Computed effective electron mass and effective hole mass across crystals that contain germanium

Here we compare effective electron mass and effective hole mass for 7 crystals that contain germanium. The values come from calculations with vdW-DF, run in SIESTA. All structures come from an earlier relaxation with PBEsol. Unlike the other values, the mean atomic mass is not computed. It is read off the formula.

| crystal | electron mass (mₑ) | hole mass (mₑ) | mean atomic mass (u) |
|---|---|---|---|
| Si3Ge3SnC (Cm) | 0.268 | 0.2 | 54.1 |
| MgCdGe2P4 (I-4) | 0.146 | 0.3 | 50.7 |
| ZrHf2Ge2O10 (R3m) | 0.777 | 1.6 | 50.2 |
| SiGeSn2N4 (Cm) | 0.293 | 0.6 | 49.3 |
| MgGe2SnN4 (Cm) | 0.585 | 0.9 | 43.0 |
| Zn2SiGeN4 (Pc) | 0.278 | 1.1 | 35.9 |
| Mg2SiGeN4 (Pc) | 0.313 | 1.7 | 25.7 |

Effective electron mass and effective hole mass tend to move together. Where the effective electron mass is larger, the effective hole mass is mostly larger. One exception is Si3Ge3SnC compared with MgCdGe2P4. The effective electron mass of Si3Ge3SnC is larger (0.268 mₑ against 0.146 mₑ). Its effective hole mass, 0.2 mₑ, is still smaller than the 0.3 mₑ of MgCdGe2P4. Of the crystals listed, 4 contain silicon. On average their effective electron mass is 0.288 mₑ, against 0.503 mₑ for the rest.

Whether each crystal can be made is a separate question. Calculations like these leave it open. Some of the crystals exist only on paper.